The table lists the Debye temperature, elastic constant C33, longitudinal speed of sound and density of states near the Fermi level of 12 crystals of space group P4/nmm. All values were calculated with PBEsol in VASP.

```json
[
  {"crystal": "HfTaC2", "elastic Debye temperature (K)": 582.1, "C33 (GPa)": 684, "longitudinal speed of sound (km/s)": 6.557, "DOS within 0.2 eV of the Fermi level (states/eV per atom)": 0.3},
  {"crystal": "HfTiC2", "elastic Debye temperature (K)": 657.7, "C33 (GPa)": 550, "longitudinal speed of sound (km/s)": 7.345, "DOS within 0.2 eV of the Fermi level (states/eV per atom)": 0.2},
  {"crystal": "HfNbN", "elastic Debye temperature (K)": 435.9, "C33 (GPa)": 420, "longitudinal speed of sound (km/s)": 5.733, "DOS within 0.2 eV of the Fermi level (states/eV per atom)": 0.5},
  {"crystal": "MoSiGe", "elastic Debye temperature (K)": 626.0, "C33 (GPa)": 419, "longitudinal speed of sound (km/s)": 7.333, "DOS within 0.2 eV of the Fermi level (states/eV per atom)": 0.1},
  {"crystal": "V2Pd", "elastic Debye temperature (K)": 353.6, "C33 (GPa)": 252, "longitudinal speed of sound (km/s)": 5.654, "DOS within 0.2 eV of the Fermi level (states/eV per atom)": 0.9},
  {"crystal": "NiPd", "elastic Debye temperature (K)": 384.5, "C33 (GPa)": 251, "longitudinal speed of sound (km/s)": 5.367, "DOS within 0.2 eV of the Fermi level (states/eV per atom)": 1.4},
  {"crystal": "HfAu", "elastic Debye temperature (K)": 257.1, "C33 (GPa)": 229, "longitudinal speed of sound (km/s)": 3.894, "DOS within 0.2 eV of the Fermi level (states/eV per atom)": 0.5},
  {"crystal": "NbSiBi", "elastic Debye temperature (K)": 374.8, "C33 (GPa)": 194, "longitudinal speed of sound (km/s)": 5.056, "DOS within 0.2 eV of the Fermi level (states/eV per atom)": 0.3},
  {"crystal": "ZrAl2Cu", "elastic Debye temperature (K)": 450.6, "C33 (GPa)": 162, "longitudinal speed of sound (km/s)": 6.042, "DOS within 0.2 eV of the Fermi level (states/eV per atom)": 0.4},
  {"crystal": "LaAuSb2", "elastic Debye temperature (K)": 215.1, "C33 (GPa)": 90, "longitudinal speed of sound (km/s)": 3.561, "DOS within 0.2 eV of the Fermi level (states/eV per atom)": 0.3},
  {"crystal": "NaAlSi", "elastic Debye temperature (K)": 379.2, "C33 (GPa)": 67, "longitudinal speed of sound (km/s)": 5.767, "DOS within 0.2 eV of the Fermi level (states/eV per atom)": 0.1},
  {"crystal": "CsZnBi", "elastic Debye temperature (K)": 122.4, "C33 (GPa)": 20, "longitudinal speed of sound (km/s)": 2.086, "DOS within 0.2 eV of the Fermi level (states/eV per atom)": 0.2}
]
```

There is a tendency for the Debye temperature to increase with the longitudinal speed of sound. An exception is V2Pd. Its longitudinal speed of sound is higher than that of NiPd (5.654 km/s against 5.367 km/s), but its Debye temperature is lower: 353.6 K against 384.5 K.